## Table: surface energy, work function, mean nearest-neighbour distance and density of states near the Fermi level of films that contain ruthenium

Calculations with PBEsol in the unnamed code gave the surface energy, work function, mean nearest-neighbour distance and density of states near the Fermi level listed here. The table holds 9 films that contain ruthenium.

```
crystal	crystal structure	film	surface energy (J/m²)	work function (eV)	mean nearest-neighbour distance (Å)	DOS within 0.2 eV of the Fermi level (states/eV per atom)
Zn3Ru(100)	I4/mmm	3.7 Å	1.73	3.9	2.489	0.704
Al2Ru(10-10)	CdI2 type	19.8 Å	1.79	4.3	2.515	0.600
VRu(110)	CsCl type	12.6 Å	2.60	4.7	2.517	1.326
RuW(11-20)	R-3m	4.1 Å	3.06	4.2	2.500	1.014
NiRuGe2(001)	P2_1	14.2 Å	2.18	4.6	2.392	0.534
RuOsB4(110)	Pmm2	7.3 Å	2.39	5.5	1.890	0.299
Ti4AlRu5(101)	P4/mmm	6.0 Å	3.15	3.7	2.428	0.510
LiIn2Ru(110)	Heusler	11.4 Å	1.09	4.3	2.737	0.557
Nb7Ru(100)	I4/mmm	6.9 Å	2.57	4.6	2.737	1.157
```

Crystals with a higher density of states near the Fermi level mostly have a larger mean nearest-neighbour distance as well. The tendency does not hold for RuW(11-20) and LiIn2Ru(110). The density of states near the Fermi level is 1.014 states/eV per atom for RuW(11-20) and 0.557 states/eV per atom for LiIn2Ru(110). The mean nearest-neighbour distance is 2.500 Å for RuW(11-20) and 2.737 Å for LiIn2Ru(110), so smaller for RuW(11-20).